### Computed densities of states near the Fermi level of crystals of space group Immm

The values of densities of states near the Fermi level in the table come from LDA calculations in Quantum ESPRESSO on 11 crystals of space group Immm. A relaxation with PBEsol precedes these calculations and fixes the structures. We derive the mean atomic mass from the formula, not from the calculations.

```
crystal   mean atomic mass (u)  DOS within 0.2 eV of the Fermi level (states/eV per atom)
VNi2                      56.1                                                       0.85
NbPt2                    161.0                                                       0.53
NbCr2N3                   39.8                                                       0.48
HfMo2N3                   68.7                                                       0.46
Ti2NbN3                   38.4                                                       0.42
Ti3Mo2N5                  40.6                                                       0.42
Hf2Ti3N5                  57.1                                                       0.36
Au8S                     178.6                                                       0.34
CoRu2Si6                  47.7                                                       0.32
CoPt2Si6                  68.6                                                       0.17
CoNi2Si6                  38.3                                                       0.15
```

Sorting by the mean atomic mass leaves the density of states near the Fermi level without any clear pattern.